Below you'll find the Poisson's ratio, elastic constant C12, shear modulus and band gap of 14 crystals of space group P-3m1 that contain antimony. Everything was calculated in VASP at the PBEsol level.

| crystal | Poisson's ratio | C12 (GPa) | shear modulus (GPa) | band gap (eV) |
|---|---|---|---|---|
| BaCaLi2Sb2 | 0.185 | 16 | 29.2 | 0.224 |
| NaLi2LaSb2 | 0.183 | 18 | 33.2 | 0.236 |
| BaMg2Sb2 | 0.233 | 23 | 25.8 | 0.799 |
| BaCa2Sb2 | 0.269 | 26 | 17.4 | 1.091 |
| SrMg2Sb2 | 0.229 | 26 | 27.0 | 0.851 |
| BaCd2Sb2 | 0.330 | 26 | 15.9 | 0.000 |
| Ca3Sb2 | 0.301 | 30 | 16.6 | 0.336 |
| YbMg2Sb2 | 0.228 | 30 | 29.6 | 0.550 |
| CaMg2SbAs | 0.227 | 33 | 31.4 | 0.887 |
| LiSbS2 | 0.271 | 35 | 25.5 | 0.930 |
| CaPb2Sb2 | 0.433 | 44 | 5.3 | 0.000 |
| Zn2CdSb2 | 0.349 | 46 | 18.7 | 0.000 |
| AlIn2SbP2 | 0.328 | 59 | 29.2 | 0.000 |
| NiCuSb2 | 0.321 | 95 | 44.2 | 0.000 |

NiCuSb2 has the highest elastic constant C12 here, 95 GPa. At the other end is BaCaLi2Sb2, with 16 GPa. In most cases, a crystal with a higher elastic constant C12 also has a higher Poisson's ratio. CaMg2SbAs and BaCa2Sb2 don't follow the trend. The elastic constant C12 of CaMg2SbAs is 33 GPa, that of BaCa2Sb2 26 GPa, yet CaMg2SbAs has the lower Poisson's ratio: 0.227 against 0.269. The 4 crystals that contain barium have a mean elastic constant C12 of 23 GPa, the rest 42 GPa.